Table of point defects in crystals that contain iron with their computed maximum atomic spin moment and density of states near the Fermi level

For 6 point defects in crystals that contain iron we calculated the maximum atomic spin moment and density of states near the Fermi level with WC in GPAW, and the table collects the results. We took the structures as relaxed with PBEsol and did not relax them again.

```
crystal	crystal structure	defect	max. spin moment of an atom (μB)	DOS within 0.4 eV of the Fermi level (states/eV per atom)
FeNiPdPt	Pmmm	25% Ga	3.1	0.84
Fe3O4	Fd-3m	Mn-doped, cell of 28 atoms	4.0	0.82
InFe3C	Pm-3m	12.5% Al	1.1	1.00
CrFeB4	P-6m2	Mn-doped, cell of 24 atoms	0.0	0.46
LiFeAs	P4/nmm	Fe vacancy, cell of 23 atoms	1.2	0.61
Fe2NiPd	P4/mmm	25% Co	2.7	0.85
```

Sorting by maximum atomic spin moment tells you little about the density of states near the Fermi level. The two don't follow each other in any obvious way in this set.